**Calculated maximum gap near the Fermi level and maximum atomic spin moment for point defects in crystals that contain iodine**

We used GPAW with r2SCAN to calculate the maximum gap near the Fermi level and maximum atomic spin moment of 9 point defects in crystals that contain iodine, and the table summarizes what came out.

| crystal | crystal structure | defect | max. gap near the Fermi level (eV) | max. spin moment of an atom (μB) |
|---|---|---|---|---|
| Ca2AsI | P3m1 | 25% Sn | 0.930 | 0.20 |
| MnSbSe2I | C2/m | 25% Sn | 1.009 | 4.30 |
| Cs2ZrI6 | Fm-3m | Ta-doped, cell of 36 atoms | 1.549 | 0.73 |
| CdI2 | – | 25% Al, sheet | 1.601 | 0.29 |
| MgScSe2I | I-4m2 | Zr-doped, cell of 25 atoms | 1.769 | 0.52 |
| RbKIBr | P4/mmm | Te-doped, cell of 32 atoms | 3.140 | 0.36 |
| BaI2 | P-62m | Ba vacancy (site 1 of 2), cell of 26 atoms | 3.233 | 0.15 |
| KNa3I4 | Pm-3m | Te-doped, cell of 32 atoms | 3.465 | 0.33 |
| NaI | rock salt | 25% Te | 3.601 | 0.34 |

The largest maximum gap near the Fermi level in the table belongs to NaI with 25% Te, at 3.601 eV, while Ca2AsI with 25% Sn has the smallest, at 0.930 eV. Across this set, knowing the maximum atomic spin moment of a crystal says little about its maximum gap near the Fermi level.